In this round I calculated mean nearest-neighbour distance, density of states near the Fermi level and work function for 9 films that contain scandium using VASP with PBEsol, and I list the values here.

| crystal | crystal structure | film | mean nearest-neighbour distance (Å) | DOS within 0.2 eV of the Fermi level (states/eV per atom) | work function (eV) |
|---|---|---|---|---|---|
| Sc5Al6In9(111) | – | 13 Å, Al at the surface | 3.0481 | 0.52 | 4.2 |
| Li5Sc2(110) | – | 11 Å, Sc at the surface | 3.0245 | 1.21 | 3.1 |
| MgSc6Al3Ag2(110) | – | 7 Å, Ag at the surface | 2.8830 | 0.87 | 3.8 |
| MgSc2Ga2(100) | P4/mbm | 3.6 Å | 2.7704 | 1.27 | 3.5 |
| Sc3Ta3Zn2AlGa3(110) | – | 7 Å, Zn at the surface | 2.7139 | 0.96 | 4.1 |
| ScSn2S3(001) | – | 8 Å, Sn at the surface | 2.6419 | 0.44 | 3.6 |
| ScS(001) | – | 8 Å, Sc at the surface | 2.4922 | 0.47 | 2.9 |
| Th3Sc2N5(001) | – | 13 Å, Sc at the surface | 2.2538 | 0.21 | 2.9 |
| ScN(001) | – | 11 Å, Sc at the surface | 2.1883 | 0.02 | 3.6 |

Broadly, a crystal with a larger mean nearest-neighbour distance also has a higher density of states near the Fermi level in these results. The trend does not hold for Sc5Al6In9(111) and MgSc2Ga2(100). Although the mean nearest-neighbour distance of Sc5Al6In9(111) is larger (3.0481 Å compared with 2.7704 Å), its density of states near the Fermi level of 0.52 states/eV per atom is lower than the 1.27 states/eV per atom of MgSc2Ga2(100). I compared Sc5Al6In9(111) and Li5Sc2(110), whose mean nearest-neighbour distance is almost the same at 3.0481 Å and 3.0245 Å. Their density of states near the Fermi level, however, is clearly different, 0.52 states/eV per atom for the first and 1.21 states/eV per atom for the second.